Computed band gaps of selected crystals of space group P3m1

For 8 crystals of space group P3m1, the band gaps were calculated with LDA using FLEUR, and the results are collected in the table below. The crystal structures had been relaxed with PBE before these calculations were carried out. The mean atomic mass needs no calculation, since it follows from the formula alone.

| crystal | band gap (eV) | mean atomic mass (u) |
|---|---|---|
| ScAlN2 | 3.09 | 24.99 |
| BaAlCdSi2 | 0.00 | 66.58 |
| Si2Sn | 0.00 | 58.29 |
| LiYTeO | 0.16 | 59.86 |
| ZrHfN2 | 0.00 | 74.43 |
| Al3InN4 | 1.36 | 31.47 |
| Si4SnC5 | 0.60 | 29.11 |
| TaSiC2 | 0.00 | 58.26 |

As the mean atomic mass becomes higher, the band gap mostly becomes smaller, with some exceptions. Compare LiYTeO with TaSiC2: LiYTeO has the higher mean atomic mass (59.86 u against 58.26 u) but the larger band gap (0.16 eV against 0.00 eV). For the 3 crystals that contain aluminium, the mean band gap comes to 1.48 eV. For all other crystals it is 0.15 eV.